# Crystals that contain nitrogen: effective electron mass, effective hole mass, band gap and density

Calculated effective electron mass, effective hole mass, band gap and density of 9 crystals that contain nitrogen. Method LAK, program VASP.

```
crystal            electron mass (mₑ)  hole mass (mₑ)  band gap (eV)  density (g/cm³)
Sr2CaSbN (P4/mmm)               0.157            0.23          0.382              4.3
Ca2AuN (Heusler)                0.189            0.29          0.575              6.2
NaGeNO (R3m)                    0.350            1.44          0.764              2.9
Sc2GaN3 (P-3m1)                 0.449            0.75          1.426              5.1
YScGaN3 (Imm2)                  0.418            0.53          1.591              5.5
Ga2InBN4 (Pm)                   0.205            0.46          1.867              5.9
YAlN2 (R3m)                     0.273            2.59          2.477              4.1
Al2BN3 (P3m1)                   0.370            0.79          5.248              3.3
AlN (wurtzite)                  0.319            0.71          5.357              3.2
```

Density is highest for Ca2AuN (6.2 g/cm³) and lowest for NaGeNO (2.9 g/cm³). Crystals with a larger effective hole mass mostly have a lower density.

For YScGaN3 the effective hole mass is larger than for Sr2CaSbN (0.53 mₑ, 0.23 mₑ), but the density is higher (5.5 g/cm³, 4.3 g/cm³). 3 crystals contain gallium. Their mean density is 5.5 g/cm³, that of the others 4.0 g/cm³.